We look at 13 crystals of four elements in this table. The columns hold the effective hole mass, volume per atom and effective electron mass. Every value was calculated with VASP using PBEsol.

```
crystal            hole mass (mₑ)  volume per atom (Å³)  electron mass (mₑ)
NaIn2AgSe4 (Pc)               0.2                28.689               0.071
MgZnCd2Te4 (Amm2)             0.2                32.397               0.085
Sc2AlIn3N6 (Pmm2)             0.5                11.473               0.140
YGa4InN6 (P3m1)               0.6                13.044               0.144
Sc4AlGa3N8 (P3m1)             3.5                12.646               0.292
Al3InAs2P2 (R3m)              0.3                22.867               0.332
LiAgBrCl (P3m1)               1.2                24.769               0.341
Y2Sc2InN5 (P1)                0.9                12.750               0.344
ZrHfCd2O6 (R3)                2.2                12.759               0.378
Na2BiSbO4 (C2)                0.9                15.115               0.379
YAl2InN4 (R3m)                0.7                10.880               0.476
Ti2GeSnO8 (Immm)              1.6                10.603               0.570
BaZrAl2O6 (Imm2)              1.3                10.912               1.436
```

The effective electron mass and the volume per atom tend to move in opposite directions in this table. A crystal with a larger effective electron mass will most often have a smaller volume per atom. A few may break the pattern. Not every pair follows the trend. For Na2BiSbO4 the effective electron mass is 0.379 mₑ and the volume per atom is 15.115 Å³. For Sc2AlIn3N6 they are 0.140 mₑ and 11.473 Å³. So Na2BiSbO4 has the larger effective electron mass, but its volume per atom is larger. In this set, MgZnCd2Te4 has the largest volume per atom: 32.397 Å³. Ti2GeSnO8 lies at the other end, with 10.603 Å³. Take LiAgBrCl and Y2Sc2InN5. By effective electron mass they are almost twins, at 0.341 mₑ and 0.344 mₑ. By volume per atom they differ clearly, at 24.769 Å³ and 12.750 Å³. In this table, 5 crystals contain nitrogen. Their mean volume per atom is 12.159 Å³. The remaining crystals average 19.764 Å³.